# Crystals with the rock-salt structure that contain sulfur: volume per atom and band gap

We calculate the volume per atom and band gap of 11 crystals with the rock-salt structure that contain sulfur with LDA, running the unnamed code, and collect the results in this table. The mean atomic mass column needs only the formula of each crystal, not a calculation.

```
crystal,volume per atom (Å³),mean atomic mass (u),band gap (eV)
MgS,16.9,28,2.6
BeS,11.8,21,1.0
LaS,24.3,85,0.0
SnS,23.0,75,1.0
CaS,21.5,36,2.0
ZrS,16.9,62,0.0
BaS,30.8,85,1.9
ZnS,15.3,49,0.0
PbS,25.0,120,0.1
CdS,19.0,72,0.0
HgS,19.7,116,0.0
```

BaS has the largest volume per atom in the table, at 30.8 Å³, and BeS has the smallest, at 11.8 Å³. Crystals with a higher mean atomic mass mostly have a larger volume per atom as well. ZrS and CaS run against this tendency: ZrS has the higher mean atomic mass (62 u against 36 u), yet its volume per atom is smaller (16.9 Å³ against 21.5 Å³). The series BeS 11.8 Å³, MgS 16.9 Å³, CaS 21.5 Å³ replaces one element by the next one down its group, and the volume per atom grows at every step.